The following table gathers 8 crystals with the zinc-blende structure, together with their mean nearest-neighbour distance and band gap as calculated at the PBE+U level in VASP 6.6.1. Unlike the other columns, the mean atomic mass was not calculated but simply follows from the formula of each crystal.

```
crystal  mean atomic mass (u)  mean nearest-neighbour distance (Å)  band gap (eV)
PbSe                      143                               2.9848            0.7
CdS                        72                               2.5688            1.0
ZnTe                       96                               2.6675            1.3
ZnSe                       72                               2.4686            1.5
CuBr                       72                               2.4943            1.8
CuCl                       49                               2.3623            2.1
CuI                        95                               2.6556            2.1
MgSe                       52                               2.5948            2.5
```

There is a general tendency in the table for the mean nearest-neighbour distance to increase as the mean atomic mass increases. Not every pair follows the trend. Compare ZnSe and MgSe: the mean atomic mass is 72 u for ZnSe and 52 u for MgSe, while the mean nearest-neighbour distance is 2.4686 Å and 2.5948 Å, so here the mean nearest-neighbour distance is smaller for the crystal whose mean atomic mass is higher. Going down the group in CuCl 2.3623 Å, CuBr 2.4943 Å, CuI 2.6556 Å, the mean nearest-neighbour distance increases from one member to the next. The mean nearest-neighbour distance is largest for PbSe, at 2.9848 Å, and smallest for CuCl, at 2.3623 Å.